**A table of formation energy, transverse speed of sound, Young's modulus and volume per atom for crystals that contain ruthenium**

Below are 9 crystals that contain ruthenium. For each one the table gives the formation energy, transverse speed of sound, Young's modulus and volume per atom, as calculated with PBE in CP2K.

| crystal | structure | formation energy (eV/atom) | transverse speed of sound (km/s) | Young's modulus (GPa) | volume per atom (Å³) |
|---|---|---|---|---|---|
| Ru3Sb | Pmmn | 0.268 | 2.5 | 185.5 | 15.6 |
| HfRu | CsCl type | -0.817 | 2.7 | 249.2 | 17.1 |
| NiRuGe2 | P2_1 | -0.215 | 2.7 | 168.2 | 14.0 |
| Pd3Ru | Cu3Au type | 0.202 | 2.7 | 225.5 | 15.0 |
| VRu | CsCl type | -0.228 | 3.0 | 219.2 | 13.7 |
| AlRu2Mo | Heusler | -0.294 | 3.0 | 228.6 | 14.3 |
| RhRu3N | Pm-3m | 0.285 | 3.5 | 353.4 | 12.8 |
| RuAs2 | Pnnm | -0.353 | 3.6 | 254.6 | 17.3 |
| Rh3Ru | Cu3Au type | 0.034 | 3.8 | 423.3 | 14.1 |

For Young's modulus, the extremes are Rh3Ru (423.3 GPa), with the highest value, and NiRuGe2 (168.2 GPa), with the lowest value. On the whole, Young's modulus and transverse speed of sound go together here: where the Young's modulus is higher, the transverse speed of sound is usually higher too. Counterexample: HfRu, Young's modulus 249.2 GPa, transverse speed of sound 2.7 km/s, against VRu, Young's modulus 219.2 GPa, transverse speed of sound 3.0 km/s. The Young's modulus is higher for HfRu, the transverse speed of sound lower. PBE typically overestimates volumes slightly, and the densities are correspondingly a little too low.